### Crystals that contain oxygen: bulk modulus, density, volume per atom and shear modulus

The following table gives bulk modulus, density, volume per atom and shear modulus for 10 crystals that contain oxygen, as calculated by the chgnet package at the CHGNet 0.3.0+D3(BJ) level.

\begin{tabular}{lrrrrr}
\hline
crystal & structure & bulk modulus (GPa) & density (g/cm³) & volume per atom (Å³) & shear modulus (GPa) \\
\hline
HfWO5 & Cc & 91 & 8.401 & 12.49 & 50.0 \\
BiBrO & P4/nmm & 28 & 8.140 & 20.73 & 13.6 \\
BiIO & P4/nmm & 37 & 7.928 & 24.57 & 10.9 \\
ZrHfMo2O8 & P2/m & 239 & 7.609 & 10.72 & 81.5 \\
ZrHfW2O10 & P1 & 93 & 7.507 & 12.60 & 49.9 \\
Lu2NbVO8 & C2 & 150 & 7.374 & 11.67 & 41.4 \\
Sc3In3WO12 & R3 & 146 & 6.224 & 12.01 & 50.9 \\
Li2TaSbO6 & R3 & 67 & 6.157 & 11.13 & 15.9 \\
Li2TaAsO6 & R3 & 85 & 5.909 & 10.28 & 35.6 \\
LiV4BiO12 & P-1 & 65 & 4.756 & 11.86 & 26.9 \\
\hline
\end{tabular}

In most cases, the higher the bulk modulus, the higher the shear modulus. Lu2NbVO8 and HfWO5 do not follow this tendency. The bulk modulus of Lu2NbVO8 is higher (150 GPa vs. 91 GPa), yet its shear modulus is lower than that of HfWO5 (41.4 GPa vs. 50.0 GPa). The 3 crystals that contain bismuth have a mean bulk modulus of 43 GPa. For the others, the mean is 124 GPa.